## A comparison of effective hole mass and effective electron mass across crystals that contain niobium

This table collects calculated effective hole mass and effective electron mass for 11 crystals that contain niobium. The calculations were carried out in SIESTA 5.4.2 with LDA. The geometries come from an earlier relaxation with PBEsol. The mean atomic mass was not calculated but simply worked out from each formula.

| crystal | hole mass (mₑ) | electron mass (mₑ) | mean atomic mass (u) |
|---|---|---|---|
| YNbO4 (P2/c) | 1.691 | 1.758 | 41.0 |
| Y2TaNbO8 (P1) | 1.771 | 1.415 | 48.3 |
| LiNbS3 (R-3) | 0.803 | 0.811 | 39.2 |
| BaSr2Zr2Nb2O12 (R3m) | 1.306 | 0.574 | 45.9 |
| TaNbAg2O6 (R3) | 1.753 | 0.573 | 58.6 |
| Ba2SrZr2Nb2O12 (R-3m) | 1.314 | 0.559 | 48.6 |
| Sr2NbBiO6 (I4/m) | 0.433 | 0.548 | 57.3 |
| Nb2O5 (Pmm2) | 1.902 | 0.538 | 38.0 |
| KLiNb2O6 (R32) | 1.974 | 0.469 | 32.8 |
| Sr2NbGaO6 (P4/mmm) | 1.287 | 0.390 | 43.4 |
| NbVAg2O6 (Fm-3m) | 1.524 | 0.248 | 45.6 |

For these crystals, the mean atomic mass and the effective electron mass seem to vary independently of each other. Y2TaNbO8 and Ba2SrZr2Nb2O12 have almost the same mean atomic mass (48.3 u and 48.6 u), but their effective electron mass differs clearly, at 1.415 mₑ and 0.559 mₑ.